### Table of crystals that contain oxygen with band gaps

This table holds band gaps of 18 crystals that contain oxygen. None of it is measured. I calculated everything with PBEsol in FLEUR. Before computing the values, I relaxed the structures with PBE. The mean atomic mass follows from the formula alone.

| crystal | structure | band gap (eV) | mean atomic mass (u) |
|---|---|---|---|
| Ba2SrTi3O9 | P3m1 | 2.36 | 43 |
| AlGaO3 | R32 | 3.67 | 29 |
| MgCu3O4 | P-43m | 0.00 | 35 |
| BaCaTi2O6 | Fm-3m | 1.76 | 37 |
| Ag2O | CdI2 type | 0.00 | 77 |
| Ti2NbVO8 | C2/m | 0.00 | 31 |
| MgNbO3 | cubic perovskite | 0.00 | 33 |
| LaGaO3 | R-3c | 3.27 | 51 |
| ZrHfO4 | I4_1/a | 4.26 | 56 |
| LaOF | P4/nmm | 4.37 | 58 |
| PbSbAsO6 | P312 | 1.94 | 56 |
| MgZn3O4 | Pm-3m | 0.95 | 36 |
| BaTiO3 | Amm2 | 2.34 | 47 |
| CeSO | half-Heusler | 1.12 | 63 |
| SrCaHf2O6 | P4/mmm | 3.63 | 58 |
| Eu3CdO4 | Pm-3m | 0.00 | 79 |
| AlGaIn2O6 | R3 | 1.78 | 42 |
| TbO | rock salt | 0.00 | 87 |

Mean band gap: 0.32 eV for the 3 crystals that contain magnesium, 2.03 eV for the rest. The mean atomic mass and the band gap show no clear connection here.

PBEsol tends to give band gaps below the measured values.